Crystals of space group P4/mmm: computed density, effective electron mass, band gap and formation energy

AM05 calculations with SIESTA 5.4.2 were performed for 11 crystals of space group P4/mmm, and the resulting density, effective electron mass, band gap and formation energy are given in the table.

```
crystal,density (g/cm³),electron mass (mₑ),band gap (eV),formation energy (eV/atom)
BaSr2Hf3O9,7.846,0.45,3.56,-3.5417
Ba2ScTaO6,7.149,0.43,0.98,-3.3561
Sr2ZrPbO6,6.380,0.19,0.42,-2.4833
SrLi2TaNbO7,5.666,0.39,1.47,-2.7961
ZrGe2SnO6,5.571,0.29,1.49,-1.5468
YAlN2,4.979,0.09,0.42,-1.2428
Ca2ZrSnO6,4.734,0.36,3.33,-2.6616
Mg3ZnSe4,4.662,0.23,0.47,-1.0377
Mg2ZrSnO6,4.436,0.26,0.93,-2.0292
KBaI2Br,3.072,0.38,3.57,-1.8783
KCuCl2,3.061,0.32,0.44,-0.9178
```

Among the crystals listed, BaSr2Hf3O9 exhibits the largest effective electron mass, at 0.45 mₑ, while YAlN2 exhibits the smallest, at 0.09 mₑ. A broad positive correlation between effective electron mass and band gap is observed, with a larger effective electron mass mostly going together with a larger band gap. One counterexample is found in Ba2ScTaO6, whose effective electron mass is larger than that of Ca2ZrSnO6 (0.43 mₑ against 0.36 mₑ) while its band gap is smaller (0.98 eV against 3.33 eV). A further exception was found for KCuCl2 and Mg2ZrSnO6. The larger effective electron mass was obtained for KCuCl2 (0.32 mₑ against 0.26 mₑ), yet its band gap (0.44 eV) is smaller than that of Mg2ZrSnO6 (0.93 eV). The 3 crystals that contain barium show a mean effective electron mass of 0.42 mₑ, compared with 0.27 mₑ for the remaining ones.